**On the shear modulus and longitudinal speed of sound of crystals that contain ruthenium**

For 12 crystals that contain ruthenium, the table gives the shear modulus and longitudinal speed of sound. The values come from calculations with PET-OMat-S, carried out in UPET. The mean atomic mass in the table comes from the chemical formula, not from the calculations.

\begin{tabular}{lrrrr}
\hline
crystal & structure & shear modulus (GPa) & mean atomic mass (u) & longitudinal speed of sound (km/s) \\
\hline
CoNi3RuSi10 & Imm2 & 45.3 & 41.1 & 6.5 \\
Co2NiRuSi8 & P2/m & 48.9 & 41.9 & 6.7 \\
Al5CoNi3Ru & Amm2 & 74.5 & 47.1 & 6.5 \\
Al6NiCu2Ru3 & Cmmm & 91.1 & 54.2 & 6.4 \\
Co3Ni3Ru & R3m & 102.9 & 64.8 & 5.9 \\
Ba2TaRuO6 & Fm-3m & 79.4 & 65.3 & 5.8 \\
Co2NiRu & Cm & 102.9 & 69.4 & 5.6 \\
Hf2Nb2RuN5 & R3m & 111.4 & 71.4 & 6.2 \\
NiCu2Ru & Cm & 58.7 & 71.7 & 5.2 \\
Nb2CuRu & P4/mmm & 55.9 & 87.6 & 5.3 \\
VRu3 & Cu3Au type & 121.4 & 88.5 & 6.3 \\
PdRuGe & half-Heusler & 53.6 & 93.4 & 5.0 \\
\hline
\end{tabular}

The longitudinal speed of sound is highest for Co2NiRuSi8 (6.7 km/s). It is lowest for PdRuGe (5.0 km/s). On the whole, the crystals with the higher mean atomic mass are those with the lower longitudinal speed of sound. The tendency does not hold for VRu3 and Co2NiRu. Although the mean atomic mass is higher for VRu3, at 88.5 u compared with 69.4 u, its longitudinal speed of sound of 6.3 km/s is higher than the 5.6 km/s of Co2NiRu. Whether each of these crystals can actually be made is not settled by such calculations. Some are known only on paper.